# Point defects in crystals that contain tungsten: maximum shift of a host atom, density of states near the Fermi level and outward shift of the neighbours

The table below lists the maximum shift of a host atom, density of states near the Fermi level and outward shift of the neighbours of 7 point defects in crystals that contain tungsten, calculated with PBEsol in VASP.

| crystal | crystal structure | defect | max. shift of a host atom (Å) | DOS within 0.4 eV of the Fermi level (states/eV per atom) | mean outward shift of neighbours (Å) |
|---|---|---|---|---|---|
| WMoSi4 | Cmme | W vacancy, cell of 35 atoms | 0.080 | 0.1 | −0.043 |
| ZrHf2W3N6 | P-6 | W-on-Hf antisite (site 2 of 2), cell of 36 atoms | 0.071 | 0.2 | −0.046 |
| Al10WMo | P312 | Mo-on-Al antisite (site 2 of 5), cell of 48 atoms | 0.030 | 0.3 | 0.001 |
| WN | P6_3/mmc | W vacancy (site 2 of 2), cell of 31 atoms | 0.102 | 0.3 | −0.004 |
| Ba2ReWO6 | Fm-3m | Ba vacancy, cell of 29 atoms | 0.107 | 0.4 | 0.011 |
| Ta2WMoP4 | Cm | Mo-on-Ta antisite (site 1 of 2), cell of 24 atoms | 0.028 | 0.4 | −0.023 |
| Ir2RuWO8 | Cmm2 | Ir vacancy (site 2 of 2), cell of 23 atoms | 0.285 | 0.5 | 0.158 |

On the whole, the density of states near the Fermi level follows the outward shift of the neighbours. Where the outward shift of the neighbours is larger, the density of states near the Fermi level is usually higher too. Not every pair follows it, however. For the Mo-on-Al antisite in Al10WMo the outward shift of the neighbours is 0.001 Å and for the Mo-on-Ta antisite in Ta2WMoP4 it is −0.023 Å, so the Mo-on-Al antisite in Al10WMo has the larger outward shift of the neighbours, but its density of states near the Fermi level of 0.3 states/eV per atom is lower than the 0.4 states/eV per atom found for the Mo-on-Ta antisite in Ta2WMoP4. The largest outward shift of the neighbours in the set belongs to the Ir vacancy in Ir2RuWO8 (0.158 Å), and the smallest belongs to the W-on-Hf antisite in ZrHf2W3N6 (−0.046 Å).